The table lists 10 crystals of three elements together with their Debye temperature, elastic constant C44 and bulk modulus. All values were calculated with HSE12s in the unnamed code.

| crystal | elastic Debye temperature (K) | C44 (GPa) | bulk modulus (GPa) |
|---|---|---|---|
| YAgS2 (P-42_1m) | 307.65 | 32.5 | 69.6 |
| ScAgS2 (P-42_1m) | 340.44 | 38.7 | 74.2 |
| LaZnSi (P6_3/mmc) | 383.75 | 62.7 | 79.0 |
| SrIrAs (P6_3/mmc) | 240.56 | 28.9 | 92.3 |
| Al3NiAg2 (P4/mmm) | 334.59 | 34.6 | 103.0 |
| Ti2Pb2O5 (P4/mmm) | 345.06 | 24.6 | 107.3 |
| Al2NiAg (Heusler) | 359.19 | 73.9 | 134.9 |
| Al2NiCu (Heusler) | 493.57 | 114.6 | 146.7 |
| Sr2Ti2O5 (P4/mmm) | 540.99 | 41.5 | 152.9 |
| LiCo2Si (Heusler) | 738.70 | 158.0 | 198.2 |

Most crystals with a higher Debye temperature also have a higher elastic constant C44. This is a tendency, not a strict rule. Not every pair fits. Compare Ti2Pb2O5 (Debye temperature 345.06 K, elastic constant C44 24.6 GPa) with YAgS2 (Debye temperature 307.65 K, elastic constant C44 32.5 GPa). The Debye temperature is higher for Ti2Pb2O5, and yet the elastic constant C44 is lower. The same kind of exception appears for Sr2Ti2O5 and Al2NiAg. Although Sr2Ti2O5 has the higher Debye temperature of the two (540.99 K against 359.19 K), its elastic constant C44 of 41.5 GPa is lower than that of Al2NiAg, which is 73.9 GPa. The highest Debye temperature in this set belongs to LiCo2Si, and the lowest Debye temperature belongs to SrIrAs. Their values are 738.70 K and 240.56 K.